**Substitution energy and density of states near the Fermi level in a set of point defects in crystals that contain indium**

For 6 point defects in crystals that contain indium, the substitution energy and density of states near the Fermi level given below were calculated with PBEsol using the unnamed plane-wave code.

| crystal | crystal structure | defect | substitution energy (eV) | DOS within 0.4 eV of the Fermi level (states/eV per atom) |
|---|---|---|---|---|
| AlInIr6 | P4/mmm | Au-doped, cell of 32 atoms | 0.0 | 0.96 |
| InP | rock salt | S-doped, cell of 32 atoms | -1.4 | 0.47 |
| In | I4/mmm | Bi-doped, cell of 32 atoms | 0.1 | 0.41 |
| In3Ni2 | P-3m1 | Pt-doped, cell of 30 atoms | -0.6 | 0.34 |
| GaInSb2 | R3m | Pb-doped, cell of 32 atoms | 0.9 | 0.14 |
| Ga2In2AsN3 | R3m | Pb-doped, cell of 32 atoms | 2.0 | 0.13 |

A higher substitution energy tends to go with a lower density of states near the Fermi level in this table. The tendency does not hold for Au-doped AlInIr6 and S-doped InP. Although Au-doped AlInIr6 has the higher substitution energy, 0.0 eV compared with -1.4 eV, its density of states near the Fermi level of 0.96 states/eV per atom is higher than the 0.47 states/eV per atom of S-doped InP.

The defects considered are neutral. Atoms removed or added are exchanged with the pure elements.